**Worked example: volume per atom and density of crystals of space group F-43m**

Using SIESTA at the vdW-DF-C09 level, we computed the volume per atom and density of 11 crystals of space group F-43m. The table collects these results.

| crystal | volume per atom (Å³) | density (g/cm³) |
|---|---|---|
| Co5CuS8 | 14.41 | 5.1 |
| KLaZrNbO6 | 13.48 | 5.6 |
| Li2InAg | 17.23 | 5.7 |
| MnAlCoSi | 11.07 | 6.3 |
| CaZrSnPbO6 | 13.85 | 6.6 |
| CaTiSnPbO6 | 12.71 | 6.7 |
| Co5CuTe8 | 21.25 | 7.7 |
| CaHfSnPbO6 | 13.70 | 7.8 |
| InCd2Ag | 20.40 | 9.1 |
| InCu2Ag | 15.18 | 9.6 |
| YHfNi4 | 13.85 | 10.0 |

No crystal in the table exceeds YHfNi4 in density (10.0 g/cm³), and none falls below Co5CuS8 (5.1 g/cm³). For these crystals, the volume per atom and the density appear to vary independently of each other. Recall that density equals mean atomic mass over volume per atom. Taking the mass in u and the volume in Å³, we multiply by 1.6605 to obtain g/cm³. CaHfSnPbO6 (13.70 Å³) and YHfNi4 (13.85 Å³) are close in volume per atom, yet they stand well apart in density, at 7.8 g/cm³ and 10.0 g/cm³.